# Screening of crystals that contain gold: volume per atom, elastic constant C44 and Poisson's ratio

The 10 crystals that contain gold considered here were each calculated with PBEsol, using VASP, and their volume per atom, elastic constant C44 and Poisson's ratio are collected in the table.

```
crystal     structure  volume per atom (Å³)  C44 (GPa)  Poisson's ratio
CaAuSb       P6_3/mmc                 24.79      19.78           0.2918
CsAuBr3        I4/mmm                 32.90       4.39           0.3194
CsAuI3         I4/mmm                 39.56       3.11           0.3238
Na3Au           Fm-3m                 23.59      16.95           0.3468
YAu         CsCl type                 22.32      37.60           0.3477
AuCl         I4_1/amd                 24.59       1.56           0.4174
ZnAlAu   half-Heusler                 17.92      22.69           0.4237
Au8Pt          I4/mmm                 16.74      42.81           0.4257
Ga2FeAu        P4/mmm                 13.98       1.18           0.4452
Au2O            Pn-3m                 17.16       1.74           0.4911
```

Au8Pt shows the highest elastic constant C44 in the set, 42.81 GPa, while the lowest elastic constant C44, 1.18 GPa, is found for Ga2FeAu. No clear relation between elastic constant C44 and Poisson's ratio is apparent in this table.